Density and volume per atom, crystals of two elements

Density and volume per atom were calculated for 12 crystals of two elements with r2SCAN in the unnamed code and are collected below. The mean atomic mass column comes from the formula, not from the calculations.

| crystal | mean atomic mass (u) | density (g/cm³) | volume per atom (Å³) |
|---|---|---|---|
| CuO (P4/mmm) | 39.8 | 6.1 | 10.9 |
| MnSe (rock salt) | 67.0 | 5.4 | 20.4 |
| Ga2O3 (P-3m1) | 37.5 | 5.9 | 10.6 |
| GaP (R-3m) | 50.3 | 4.1 | 20.4 |
| MoH2 (fluorite) | 32.7 | 7.7 | 7.1 |
| SiS3 (P6_3/mmc) | 31.1 | 2.8 | 18.1 |
| ZnF2 (rutile) | 34.5 | 5.0 | 11.5 |
| YN (rock salt) | 51.5 | 5.8 | 14.7 |
| ZrO2 (P2_1/c) | 41.1 | 5.8 | 11.8 |
| TiCo3 (Cu3Au type) | 56.2 | 8.1 | 11.5 |
| LaB6 (Pm-3m) | 29.1 | 4.7 | 10.2 |
| HgS2 (rutile) | 88.2 | 5.2 | 28.2 |

The largest volume per atom belongs to HgS2 (28.2 Å³) and the smallest to MoH2 (7.1 Å³). Where the mean atomic mass is higher, the volume per atom is mostly larger too. Counterexample: mean atomic mass of CuO is higher than that of SiS3 (39.8 u, 31.1 u), yet the volume per atom of CuO is smaller (10.9 Å³, 18.1 Å³). One more deviation concerns TiCo3 and GaP. Of the two, TiCo3 has the higher mean atomic mass, 56.2 u to 50.3 u. Its volume per atom (11.5 Å³) is nevertheless smaller than that of GaP (20.4 Å³).